# Lattice thermal conductivity at 300 K and band gap of crystals that contain nitrogen

The values below are calculated with PBEsol in Quantum ESPRESSO and cover the lattice thermal conductivity at 300 K and band gap of 9 crystals that contain nitrogen.

| crystal | structure | lattice thermal conductivity at 300 K (W/(m K)) | band gap (eV) |
|---|---|---|---|
| Li6NCl3 | P-3m1 | 2.17 | 2.074 |
| Sr2ZnN2 | I4/mmm | 6.64 | 0.814 |
| ZnSiN2 | R-3m | 12.37 | 2.235 |
| MgMoN2 | P6_3/mmc | 56.05 | 0.728 |
| MgGeN2 | I-42d | 59.40 | 2.590 |
| Al2GaInN4 | I-4 | 61.67 | 2.059 |
| P3N5 | Imm2 | 84.86 | 2.536 |
| AlB2N3 | I-4m2 | 190.64 | 3.023 |
| BN | wurtzite | 698.50 | 4.950 |

The lattice thermal conductivity at 300 K ranges from 2.17 W/(m K) for Li6NCl3 to 698.50 W/(m K) for BN. Crystals with a larger band gap tend to have a higher lattice thermal conductivity at 300 K as well, although the trend is not strict. Li6NCl3 departs from this trend: its band gap is larger than that of MgMoN2 (2.074 eV against 0.728 eV), yet its lattice thermal conductivity at 300 K is lower (2.17 W/(m K) against 56.05 W/(m K)). The band gaps obtained with PBEsol usually fall short of measured values.